**Films with (010) faces that contain arsenic and their calculated electron affinity, ionisation energy and band gap**

All values of electron affinity, ionisation energy and band gap in the table refer to 8 films with (010) faces that contain arsenic and were computed with GPAW at the PBEsol+D3 level. The crystal structures used in these calculations had previously been relaxed at the PBEsol level.

```
crystal             crystal structure                     film  electron affinity (eV)  ionisation energy (eV)  band gap (eV)
Al2BAs3(010)                        –  11 Å, As at the surface                     4.1                     4.6           0.52
Al2BAs2P(010)                       –   11 Å, P at the surface                     4.1                     4.7           0.58
In3SbAsP(010)                      Cm                    8.7 Å                     3.9                     4.9           0.97
AlGa2In3As3P3(010)                 Cm                   12.2 Å                     4.0                     5.0           0.99
AlGaInAs3(010)                   Imm2                    8.2 Å                     4.1                     5.0           0.94
Ga5As3P2(010)                      Cm                    7.9 Å                     4.1                     5.1           1.00
AlGaAsP(010)                   Pmc2_1                    6.8 Å                     4.0                     5.2           1.15
MgGeAs2(010)                   Pna2_1                    8.4 Å                     4.2                     5.2           1.06
```

The band gap is largest for AlGaAsP(010) (1.15 eV) and smallest for Al2BAs3(010) (0.52 eV). Across the table, the ionisation energy generally follows the band gap: where the band gap is larger, the ionisation energy is usually higher too. Not all pairs follow the trend. For In3SbAsP(010), the band gap is larger than for AlGaInAs3(010) (0.97 eV against 0.94 eV), while the ionisation energy of In3SbAsP(010) (4.9 eV) is lower than that of AlGaInAs3(010) (5.0 eV). The 4 crystals that contain gallium have a mean band gap of 1.02 eV, while the remaining ones average 0.78 eV.